Calculations with r2SCAN in VASP 6.6.1 provided the volume per atom and density for the 9 crystals of space group Amm2 in the following table. The mean atomic mass is not a result of the calculations but follows directly from the formula.

| crystal | volume per atom (Å³) | density (g/cm³) | mean atomic mass (u) |
|---|---|---|---|
| TaWMoAs3 | 16.607 | 11.4 | 114.3 |
| In2BrCl | 31.067 | 4.6 | 86.2 |
| Ba2TaBiO6 | 16.904 | 7.5 | 76.1 |
| Zn2Cu4GeSnSe8 | 22.468 | 5.6 | 75.5 |
| Ru3CN2 | 10.680 | 8.9 | 57.2 |
| Si8Ge7C | 19.632 | 3.9 | 46.6 |
| MgZrTiO5 | 12.441 | 4.1 | 30.4 |
| MgSiAs2O8 | 11.175 | 4.1 | 27.5 |
| Li8GeSnO8 | 9.962 | 3.5 | 20.8 |

- On the whole, the density follows the mean atomic mass, with a higher mean atomic mass usually accompanied by a higher density.
- This does not hold for In2BrCl and Ru3CN2. The mean atomic mass of In2BrCl is higher (86.2 u against 57.2 u), while its density is lower (4.6 g/cm³ against 8.9 g/cm³).
- Density is mean atomic mass over volume per atom. The atoms of In2BrCl are heavier than those of Ru3CN2, but at 31.067 Å³ against 10.680 Å³ they also occupy more space, so In2BrCl is less dense.
- Of all entries, TaWMoAs3 has the highest density (11.4 g/cm³) and Li8GeSnO8 the lowest (3.5 g/cm³).